For 11 crystals that contain mercury, the bulk modulus and volume per atom given below were calculated with PBEsol in VASP 6.6.1.

```
crystal        structure  bulk modulus (GPa)  volume per atom (Å³)
MgHg3O4             Pmmm                 124                  13.3
TiHgPd2          Heusler                 169                  16.0
NaHg2        cubic Laves                  32                  25.1
CdHg3TeS3           P3m1                  53                  27.5
HgTe           NiAs type                  57                  27.6
Hg3Se2S            I-4m2                  54                  27.8
GaHgSbSe             R3m                  51                  28.7
Hg2TeS              P3m1                  48                  30.0
Mg3HgTe3S           Pmm2                  41                  30.9
Zn2CdHg2Te5         Imm2                  45                  31.8
K4HgAs2             R-3m                  16                  37.3
```

Ordered by bulk modulus, the crystals fall roughly into the reverse order of volume per atom. One departure from this trend concerns GaHgSbSe and NaHg2. Although the bulk modulus of GaHgSbSe is higher (51 GPa versus 32 GPa), its volume per atom is larger (28.7 Å³ versus 25.1 Å³). Among these crystals, the volume per atom is largest for K4HgAs2 (37.3 Å³) and smallest for MgHg3O4 (13.3 Å³).